Density and volume per atom of crystals that contain titanium

Calculated values only: density and volume per atom of 14 crystals that contain titanium, obtained with VASP 6.6.1 at the PBE level. Unlike the other columns, the mean atomic mass needs no calculation, only the formula.

| crystal | density (g/cm³) | volume per atom (Å³) | mean atomic mass (u) |
|---|---|---|---|
| Ti3PdSi (P-6m2) | 4.4 | 21.0 | 56 |
| HfTi2Si2 (P-6m2) | 4.6 | 24.0 | 66 |
| TiB (zinc blende) | 3.2 | 15.2 | 29 |
| Ti3Si2 (Pm-3m) | 3.5 | 18.8 | 40 |
| Ti5Si3 (P6_3/mcm) | 4.3 | 15.5 | 40 |
| TiSn2Te3 (P-6m2) | 6.8 | 27.4 | 111 |
| Ti2SnTe2 (Immm) | 6.8 | 23.0 | 94 |
| Ti4Ga (Im-3m) | 4.3 | 20.0 | 52 |
| Ti3H2 (P-62m) | 4.4 | 11.0 | 29 |
| Mg4TiN (F-43m) | 1.6 | 26.7 | 27 |
| TiTa2 (P6/mmm) | 12.0 | 18.9 | 137 |
| TiAl (P1) | 3.8 | 16.5 | 37 |
| Ti2B (P6/mmm) | 4.2 | 14.1 | 36 |
| Ti2In (P6/mmm) | 5.8 | 20.1 | 70 |

Of all entries, TiTa2 has the highest density (12.0 g/cm³) and Mg4TiN the lowest (1.6 g/cm³). Broadly, where the mean atomic mass is higher, the density is higher too. Compare Ti3Si2 with Ti3H2. The mean atomic mass of Ti3Si2 is 40 u, that of Ti3H2 29 u, and yet the density of Ti3Si2 (3.5 g/cm³) is lower than that of Ti3H2 (4.4 g/cm³). Ti3Si2 is less dense than Ti3H2 although its atoms are heavier. They take up more room: 18.8 Å³ per atom against 11.0 Å³. Since density is mean atomic mass over volume per atom, that accounts for it.